# Computed maximum zone-centre phonon frequency without LO shift, lattice parameter a and elastic constant C12 for crystals of space group I-4m2 that contain sulfur

The maximum zone-centre phonon frequency without LO shift, lattice parameter a and elastic constant C12 of 11 crystals of space group I-4m2 that contain sulfur were calculated with PBE in VASP, and the results are collected in the following table. Of the quantities in the table, the mean atomic mass alone is fixed by the formula and is not a calculated result.

```
crystal,"max. phonon at Γ, no LO shift (cm⁻¹)",a (Å),mean atomic mass (u),C12 (GPa)
Zn4CdS5,317.26,3.9057,53,30.64
Zn5TeS4,307.74,3.9674,58,29.17
Mg5Se3S2,370.42,4.1548,42,26.84
Mg3Se2S,343.96,4.1695,44,26.53
CdHg4S5,257.10,4.2393,108,29.73
MgCd4TeS4,324.19,4.2818,73,29.55
Mg5Te2SeS2,340.99,4.3227,52,25.73
Cd2HgSe2S,237.59,4.3421,103,27.91
Cd5Te2S3,251.12,4.4095,91,26.94
Mg3Te2S,308.52,4.4301,60,23.77
RbMg2AsS,396.32,4.6581,48,23.10
```

A higher elastic constant C12 is, for most entries, accompanied by a smaller lattice parameter a. One exception concerns MgCd4TeS4 and Mg5Se3S2. The elastic constant C12 is higher for MgCd4TeS4 (29.55 GPa) than for Mg5Se3S2 (26.84 GPa), whereas the lattice parameter a is larger for MgCd4TeS4 (4.2818 Å) than for Mg5Se3S2 (4.1548 Å).

Whether each of these crystals can actually be made is not established by such calculations. Some are known only on paper.